## Table of transverse speed of sound and elastic constant C11 for crystals that contain calcium

This entry collects transverse speed of sound and elastic constant C11 of 15 crystals that contain calcium, each obtained with LDA in Quantum ESPRESSO.

```json
[
  {"crystal": "CaTl (CsCl type)", "transverse speed of sound (km/s)": 1.689, "C11 (GPa)": 57},
  {"crystal": "CaTlCl3 (cubic perovskite)", "transverse speed of sound (km/s)": 1.818, "C11 (GPa)": 81},
  {"crystal": "CsCaCl3 (cubic perovskite)", "transverse speed of sound (km/s)": 2.301, "C11 (GPa)": 75},
  {"crystal": "RbCaCl3 (cubic perovskite)", "transverse speed of sound (km/s)": 2.377, "C11 (GPa)": 76},
  {"crystal": "CaTe (rock salt)", "transverse speed of sound (km/s)": 2.452, "C11 (GPa)": 106},
  {"crystal": "CaCl2 (fluorite)", "transverse speed of sound (km/s)": 2.550, "C11 (GPa)": 107},
  {"crystal": "Ca2PI (R-3m)", "transverse speed of sound (km/s)": 2.674, "C11 (GPa)": 84},
  {"crystal": "Ca2PBr (R-3m)", "transverse speed of sound (km/s)": 2.899, "C11 (GPa)": 87},
  {"crystal": "Ca2PCl (R-3m)", "transverse speed of sound (km/s)": 3.239, "C11 (GPa)": 89},
  {"crystal": "CaMgGe (half-Heusler)", "transverse speed of sound (km/s)": 3.254, "C11 (GPa)": 105},
  {"crystal": "CaF2 (fluorite)", "transverse speed of sound (km/s)": 3.720, "C11 (GPa)": 186},
  {"crystal": "CaH2 (fluorite)", "transverse speed of sound (km/s)": 4.278, "C11 (GPa)": 100},
  {"crystal": "CaO (rock salt)", "transverse speed of sound (km/s)": 4.940, "C11 (GPa)": 261},
  {"crystal": "CaGeO3 (cubic perovskite)", "transverse speed of sound (km/s)": 5.055, "C11 (GPa)": 374},
  {"crystal": "CaSiO3 (cubic perovskite)", "transverse speed of sound (km/s)": 6.332, "C11 (GPa)": 412}
]
```

As a rule, though not strictly, elastic constants C11 and transverse speeds of sound rise together in this table. Compare CaTe with Ca2PBr: the elastic constant C11 is 106 GPa against 87 GPa, while the transverse speed of sound is 2.452 km/s against 2.899 km/s, so the transverse speed of sound of CaTe is lower despite its higher elastic constant C11.